This table holds calculated band gaps of 10 crystals that contain mercury. Method: GLLB-SC, program: GPAW. Atomic positions and cells were first relaxed with PBEsol. The atomic mass column is taken from the chemical formula alone.

```
crystal,band gap (eV),mean atomic mass (u)
Zn2CdHgS4 (P1),2.086,72
HgPb3F8 (Pm-3m),4.775,81
ZnHgS2 (P-4m2),1.469,83
Cd2HgSeS2 (P3m1),0.941,95
MgHg2SeS2 (I-4m2),1.026,95
Zn2BeHgTe4 (P-4m2),1.595,106
MgCd2HgTe4 (Cm),1.497,120
Cd4HgTe5 (P3m1),0.643,129
Cd3HgTe4 (P3m1),0.586,131
HgPbSe2 (P3m1),0.949,141
```

Where the mean atomic mass is higher, the band gap is usually smaller. MgCd2HgTe4 does not fit this trend. Its mean atomic mass is higher than that of Cd2HgSeS2 (120 u against 95 u), yet its band gap is larger (1.497 eV against 0.941 eV).